The table below lists the Poisson's ratio, shear modulus and Debye temperature of 16 crystals of three elements, calculated with SevenNet-l3i5 in SevenNet.

| crystal | Poisson's ratio | shear modulus (GPa) | elastic Debye temperature (K) |
|---|---|---|---|
| Pt2SiGe3 (Pn-3m) | 0.46 | 8 | 120.46 |
| Ru2SiGe (Heusler) | 0.44 | 31 | 259.04 |
| CoRuSi4 (R-3m) | 0.44 | 21 | 278.03 |
| TiNbMo2 (P2/m) | 0.42 | 29 | 247.12 |
| NiPtSi (P6_3/mmc) | 0.40 | 51 | 295.85 |
| ZrHf3O8 (C2/c) | 0.39 | 41 | 317.28 |
| Fe6Co5Pd (Pmmm) | 0.37 | 56 | 375.95 |
| Nb8Ag2O21 (C2/m) | 0.37 | 55 | 450.79 |
| ThPdSn (half-Heusler) | 0.37 | 26 | 185.77 |
| GaNi5As (P4/mmm) | 0.37 | 49 | 348.88 |
| In2SbP (R-3m) | 0.36 | 18 | 191.63 |
| FeTeS (Pmn2_1) | 0.34 | 50 | 347.02 |
| Hf5MnAs4 (C2/m) | 0.33 | 47 | 258.47 |
| TaCrC2 (R-3m) | 0.31 | 132 | 543.38 |
| Ge6Se5S (P2/m) | 0.26 | 33 | 290.95 |
| Mg4VO5 (I4/m) | 0.24 | 85 | 724.30 |

Crystals with a higher Debye temperature generally have a higher shear modulus as well, although the trend is not without exceptions. The tendency does not hold for CoRuSi4 and TiNbMo2. The Debye temperature is 278.03 K for CoRuSi4 and 247.12 K for TiNbMo2, while the shear modulus is 21 GPa and 29 GPa respectively, so the shear modulus of CoRuSi4 is lower. Another such case is GaNi5As. Its Debye temperature is higher than that of NiPtSi (348.88 K and 295.85 K respectively), yet its shear modulus is lower (49 GPa as opposed to 51 GPa). Mg4VO5 tops the table for Debye temperature with 724.30 K, while Pt2SiGe3 comes last with 120.46 K.